## Films with (100) faces that contain copper: work function and maximum atomic spin moment

The table below lists the work function and maximum atomic spin moment of 10 films with (100) faces that contain copper, all calculated with PBEsol in GPAW.

```
crystal         crystal structure                     film  work function (eV)  max. spin moment of an atom (μB)
CoCu(100)                    C2/m                   16.2 Å                4.99                             1.626
Ni2Cu(100)                 I4/mmm                    6.2 Å                4.67                             0.680
CsCoCuS2(100)               I-4m2                    5.7 Å                3.57                             1.942
CeCu2Ge2(100)              I4/mmm                    6.2 Å                4.01                             0.860
SrMnCuAs2(100)              I-4m2                    6.0 Å                3.86                             3.309
Ti4CuSi3(100)                   –  13 Å, Cu at the surface                3.11                             0.401
Mn2Cu3(100)                  C2/m                    7.3 Å                4.18                             3.677
CoNiCu(100)                  C2/m                    6.1 Å                5.27                             1.744
NiCu(100)                       –   8 Å, Cu at the surface                5.17                             0.326
CoCuO4(100)                  Cmmm                   12.1 Å                7.49                             0.869
```

There is no obvious connection between the work function and the maximum atomic spin moment across these crystals. The work function is largest for CoCuO4(100), at 7.49 eV, and smallest for Ti4CuSi3(100), at 3.11 eV.